The table holds calculated minimum direct gaps of 8 crystals that contain tungsten. Method: G0W0@PBE. Program: VASP. Before these calculations, the structures had been relaxed with PBE+D3(BJ). The mean atomic mass comes from the formula, not from the calculations.

| crystal | structure | mean atomic mass (u) | minimum direct gap (eV) |
|---|---|---|---|
| W3MoSe8 | Pmm2 | 106.6 | 1.4 |
| W2Se3S | Cm | 106.1 | 1.7 |
| WMoSe4 | P-6m2 | 99.3 | 1.8 |
| WMo3S8 | Pmm2 | 60.7 | 1.8 |
| WSeS | Cm | 98.3 | 1.8 |
| W2SeS3 | P3m1 | 90.5 | 1.9 |
| WMoO4 | Cm | 57.3 | 2.2 |
| WSeS | R3m | 98.3 | 2.3 |

Crystals with a larger minimum direct gap mostly have a lower mean atomic mass. WSeS (R3m) and WMo3S8 break the trend. The minimum direct gap is larger for WSeS (R3m) (2.3 eV) than for WMo3S8 (1.8 eV). The mean atomic mass is higher for WSeS (R3m) (98.3 u) than for WMo3S8 (60.7 u). The minimum direct gap is largest for WSeS (R3m) (2.3 eV) and smallest for W3MoSe8 (1.4 eV).